Computed effective hole mass and formation energy for crystals that contain silver

For 7 crystals that contain silver, I calculated the effective hole mass and formation energy with WC as implemented in SIESTA 5.4.2. The results are collected in the following table.

| crystal | hole mass (mₑ) | formation energy (eV/atom) |
|---|---|---|
| Ag3AsO3 (R3c) | 1.3 | -0.515 |
| NaSc2AgO4 (C2/m) | 1.9 | -2.682 |
| CuAg3I4 (P-43m) | 0.4 | -0.338 |
| TaNbAg2O6 (R-3) | 1.9 | -2.048 |
| LiNb2AgO6 (R3) | 2.2 | -2.319 |
| Ag2PtCl6 (Fm-3m) | 1.6 | -0.413 |
| Ag3PO3 (R3c) | 0.6 | -0.832 |

As a rule, though with some exceptions, I find a lower formation energy for crystals whose effective hole mass is larger. For Ag2PtCl6 and Ag3PO3, the trend is reversed: Ag2PtCl6 has the larger effective hole mass of the two (1.6 mₑ and 0.6 mₑ), but the formation energy of Ag2PtCl6 (-0.413 eV/atom) is higher than that of Ag3PO3 (-0.832 eV/atom). The formation energy ranges from -2.682 eV/atom for NaSc2AgO4 to -0.338 eV/atom for CuAg3I4.